# Crystals of space group I4/mmm and their calculated formation energy and degree of spin polarisation near the Fermi level

Table 1 gives calculated values of formation energy and degree of spin polarisation near the Fermi level for 9 crystals of space group I4/mmm. The calculations used PBEsol and were run in Quantum ESPRESSO 7.5.

```
crystal	formation energy (eV/atom)	degree of spin polarisation (%)
Co2Ir2Ru	0.034	21
Ni3Cu4	0.017	42
SrMnPbBi	-0.147	23
VRh2Sn	-0.437	70
Fe4CoO5	-0.844	97
Mn3Hg2O5	-0.996	27
Zr4CrC2N3	-1.264	14
Sr2RhS2O2	-1.637	47
Sr2Fe2S2OF2	-2.087	31
```

Across the table, the formation energy is highest for Co2Ir2Ru and lowest for Sr2Fe2S2OF2. The two values are 0.034 eV/atom and -2.087 eV/atom. The formation energy and the degree of spin polarisation near the Fermi level do not appear to be related in any clear way in these data. Crystals that contain oxygen number 4 in this table. Their mean formation energy is -1.391 eV/atom, compared with -0.359 eV/atom for the others.